### The maximum atomic spin moment, density and lattice parameter a of crystals of the Cu3Au type

Calculations with revPBE in SIESTA 5.4.2 provided the maximum atomic spin moment, density and lattice parameter a of 6 crystals of the Cu3Au type, which are listed in the table below.

\begin{tabular}{lrrr}
\hline
crystal & max. spin moment of an atom (μB) & density (g/cm³) & a (Å) \\
\hline
MnPt3 & 3.996 & 17.2 & 3.95 \\
FePd3 & 3.335 & 10.4 & 3.91 \\
FePt3 & 3.325 & 17.5 & 3.93 \\
MnNi3 & 3.264 & 8.2 & 3.60 \\
FeNi3 & 2.921 & 8.5 & 3.57 \\
Ni3Pt & 0.752 & 12.3 & 3.68 \\
\hline
\end{tabular}

For most pairs of crystals, the one with the larger lattice parameter a also has the larger maximum atomic spin moment. One counterexample is FePt3, whose lattice parameter a of 3.93 Å is larger than that of FePd3 (3.91 Å). Its maximum atomic spin moment of 3.325 μB is nevertheless smaller than the 3.335 μB found for FePd3. Of the crystals in the table, 3 contain nickel. Their mean maximum atomic spin moment is 2.312 μB, against 3.552 μB for the others. The largest maximum atomic spin moment in the table belongs to MnPt3 (3.996 μB), the smallest to Ni3Pt (0.752 μB). Along FeNi3 2.921 μB, FePd3 3.335 μB, FePt3 3.325 μB, where only one element changes down its group, the maximum atomic spin moment follows no single direction.